Density and volume per atom for a set of crystals of space group Fm-3m that contain tungsten

For each of 13 crystals of space group Fm-3m that contain tungsten, the table lists the density and volume per atom. These are computed values, obtained with PBE as implemented in VASP.

```
crystal  density (g/cm³)  volume per atom (Å³)
K3W                 3.12                 40.04
WTe3               10.30                 22.84
Cd7W                9.71                 20.75
Sc3W                6.45                 20.51
Rb2KWF6             4.31                 19.56
CsW3               14.83                 19.16
Y2WC6               4.38                 18.25
W3Ge               16.37                 15.83
Al3W                7.10                 15.49
CuW3               16.69                 15.30
W3Si               15.77                 15.26
KInW2O6             8.09                 12.68
WB12                3.90                 10.26
```

No crystal in the table exceeds the volume per atom of K3W, which is 40.04 Å³, and none falls below that of WB12, which is 10.26 Å³. Knowing the volume per atom of a crystal in this table tells little about its density. Recall that the density follows from two quantities, the mean atomic mass and the volume per atom, as their quotient. Taking the mass in u and the volume in Å³, one multiplies by 1.6605 to arrive at g/cm³. If we separate the 3 crystals that contain potassium from the rest, their mean volume per atom is 24.09 Å³, against 17.37 Å³ for the rest. Although Al3W and CuW3 agree closely in volume per atom (15.49 Å³, 15.30 Å³), they differ clearly in density (7.10 g/cm³, 16.69 g/cm³). Keep in mind that PBE tends to give slightly larger volumes than measured. The densities are therefore slightly too low.